Minimum direct gaps for a set of crystals that contain bismuth

For 9 crystals that contain bismuth I computed the minimum direct gaps with HSE06@PBE in GPAW, and the results are collected in the table below. These calculations start from structures that had already been relaxed with rev-vdW-DF2. The mean atomic mass given in the table is derived from the formula alone.

```
crystal      structure  minimum direct gap (eV)  mean atomic mass (u)
CdBi2Sb2Te7       P3m1                      0.4                   139
GeBi2Sb2Te7      P-3m1                      0.5                   136
CdBi4Te7         P-3m1                      0.6                   153
Ge2BiSbTe5        P3m1                      0.7                   124
Ge2BiSbS5         P3m1                      0.9                    71
GeBi2Sb2S7        P3m1                      0.9                    80
Bi2SO2             R3m                      2.0                    96
Ca2TaBiO6         Pmm2                      3.2                    57
Ba2TaBiO6         Pmm2                      3.4                    76
```

The minimum direct gap spans from 0.4 eV for CdBi2Sb2Te7 up to 3.4 eV for Ba2TaBiO6. Crystals with a larger minimum direct gap tend to have a lower mean atomic mass, though the trend is not strict. One pair that goes against the trend is Bi2SO2 and Ge2BiSbS5. The minimum direct gap is 2.0 eV for Bi2SO2 and 0.9 eV for Ge2BiSbS5, while the mean atomic mass is 96 u and 71 u, so the mean atomic mass of Bi2SO2 is higher despite its larger minimum direct gap. The 3 crystals that contain oxygen have a mean minimum direct gap of 2.9 eV, against 0.7 eV for the rest.

Whether all of these crystals can actually be made is not something these calculations can answer, and some have so far existed only on paper.